# Density of states near the Fermi level, substitution energy, distance to the site's neighbours and change in volume per atom of point defects in crystals that contain nickel

Below are 6 point defects in crystals that contain nickel with their density of states near the Fermi level, substitution energy, distance to the site's neighbours and change in volume per atom, all computed with r2SCAN using the unnamed plane-wave code.

| crystal | crystal structure | defect | DOS within 0.4 eV of the Fermi level (states/eV per atom) | substitution energy (eV) | mean distance to neighbours (Å) | change in volume (%) |
|---|---|---|---|---|---|---|
| Ni | fcc | Be-doped, cell of 27 atoms | 1.1 | -0.56 | 2.423 | -1.011 |
| In3Ni2 | P-3m1 | Au-doped, cell of 30 atoms | 0.3 | 0.17 | 2.855 | 2.035 |
| ZnBe6Ni | R-3m | Fe-doped, cell of 32 atoms | 0.2 | 0.39 | 2.454 | 1.629 |
| Ni3Si | Cu3Au type | Cu-doped, cell of 32 atoms | 0.5 | 0.40 | 2.466 | 0.373 |
| AlNi | CsCl type | Pt-doped, cell of 32 atoms | 0.4 | 0.69 | 2.579 | 0.743 |
| NiSi2 | fluorite | Pb-doped, cell of 48 atoms | 0.3 | 6.74 | 2.706 | 5.402 |

In this table, a larger distance to the site's neighbours usually comes with a larger change in volume per atom. The tendency fails for Au-doped In3Ni2 compared with Pb-doped NiSi2. Its distance to the site's neighbours is larger (2.855 Å against 2.706 Å), but its change in volume per atom is smaller (2.035 % against 5.402 %).

Only neutral defects are considered, and the atoms removed or added are exchanged with the pure elements.